Calculated electron affinity, minimum direct gap, surface energy and ionisation energy for films that contain sulfur

The table lists electron affinity, minimum direct gap, surface energy and ionisation energy for 21 films that contain sulfur, all calculated at the r2SCAN level with VASP 6.6.1.

| crystal | crystal structure | film | electron affinity (eV) | minimum direct gap (eV) | surface energy (J/m²) | ionisation energy (eV) |
|---|---|---|---|---|---|---|
| Rb2S(111) | antifluorite | 9.0 Å | 0.8 | 2.37 | 0.176 | 3.002 |
| TlS(100) | I4/mcm | 7.7 Å | 4.4 | 1.80 | 0.193 | 6.044 |
| HgGeS(11-20) | P3m1 | 8.9 Å | 4.4 | 1.28 | 0.225 | 5.230 |
| Zn2TeS(11-20) | R3m | 4.0 Å | 2.8 | 3.15 | 0.231 | 5.988 |
| Na2S(111) | antifluorite | 11.3 Å | 1.2 | 3.00 | 0.298 | 4.184 |
| Cd5TeSe2S2(100) | I-4m2 | 4.3 Å | 3.7 | 1.89 | 0.312 | 5.582 |
| MgCd4Te4S(010) | Cm | 6.9 Å | 3.6 | 2.12 | 0.329 | 5.707 |
| Zn3Se2S(100) | Cmc2_1 | 17.6 Å | 3.6 | 2.48 | 0.393 | 6.114 |
| NaS(11-20) | P6_3/mmc | 4.5 Å | 1.8 | 2.24 | 0.410 | 3.993 |
| MgZn4S5(11-20) | R3m | 3.9 Å | 2.9 | 3.57 | 0.452 | 6.478 |
| Cd3SeS2(010) | Imm2 | 6.3 Å | 4.0 | 1.92 | 0.479 | 5.885 |
| CuInS2(110) | I-42d | 9.7 Å | 4.3 | 0.91 | 0.518 | 5.212 |
| MgCdS2(11-20) | P3m1 | 8.1 Å | 3.6 | 3.00 | 0.519 | 6.587 |
| Ba2Li2CS(11-20) | P-6m2 | 6.2 Å | 2.0 | 0.41 | 0.541 | 2.376 |
| Zn2BeSeS2(010) | Imm2 | 11.1 Å | 2.9 | 3.18 | 0.574 | 6.048 |
| YbS(001) | rock salt | 14.1 Å | 2.5 | 2.60 | 0.619 | 5.079 |
| MgS2(11-20) | R-3m | 21.9 Å | 3.9 | 1.53 | 0.678 | 5.322 |
| Lu4S5O(100) | C2 | 14.7 Å | 2.9 | 2.98 | 0.724 | 5.826 |
| KYS2(11-20) | R-3m | 8.1 Å | 2.0 | 2.91 | 0.741 | 4.902 |
| KLuS2(11-20) | R-3m | 6.0 Å | 2.2 | 2.31 | 0.861 | 4.479 |
| NaYS2(11-20) | R-3m | 5.9 Å | 2.7 | 2.04 | 1.043 | 4.705 |

Between Rb2S(111) (0.176 J/m²) and NaYS2(11-20) (1.043 J/m²) lies the whole spread of surface energy in this table. For these entries, surface energy and electron affinity appear unrelated. The 3 crystals that contain tellurium have a mean surface energy of 0.291 J/m². The others average 0.525 J/m².